The table lists the volume per atom and density of 10 crystals of space group C2/m, as calculated with PBEsol in VASP. Mean atomic masses are taken from the formulas and are not results of the calculations.

```json
[
  {"crystal": "Rb", "mean atomic mass (u)": 85, "volume per atom (Å³)": 91.76, "density (g/cm³)": 1.55},
  {"crystal": "La2Y4O9", "mean atomic mass (u)": 52, "volume per atom (Å³)": 14.16, "density (g/cm³)": 6.08},
  {"crystal": "CrBr2", "mean atomic mass (u)": 71, "volume per atom (Å³)": 27.13, "density (g/cm³)": 4.32},
  {"crystal": "Sn", "mean atomic mass (u)": 119, "volume per atom (Å³)": 26.02, "density (g/cm³)": 7.58},
  {"crystal": "Ag", "mean atomic mass (u)": 108, "volume per atom (Å³)": 17.06, "density (g/cm³)": 10.50},
  {"crystal": "Tl2SnS4", "mean atomic mass (u)": 94, "volume per atom (Å³)": 23.91, "density (g/cm³)": 6.50},
  {"crystal": "Al3Cu2", "mean atomic mass (u)": 42, "volume per atom (Å³)": 14.55, "density (g/cm³)": 4.75},
  {"crystal": "MoSi2", "mean atomic mass (u)": 51, "volume per atom (Å³)": 15.03, "density (g/cm³)": 5.60},
  {"crystal": "AuBi", "mean atomic mass (u)": 203, "volume per atom (Å³)": 26.31, "density (g/cm³)": 12.81},
  {"crystal": "C", "mean atomic mass (u)": 12, "volume per atom (Å³)": 9.18, "density (g/cm³)": 2.17}
]
```

Crystals with a higher mean atomic mass tend to have a larger volume per atom as well. This does not hold for every pair. Sn has a higher mean atomic mass than Rb (119 u against 85 u), but a smaller volume per atom (26.02 Å³ against 91.76 Å³). The volume per atom of Rb, 91.76 Å³, is the largest value in the table. At the other end, 9.18 Å³ is obtained for C.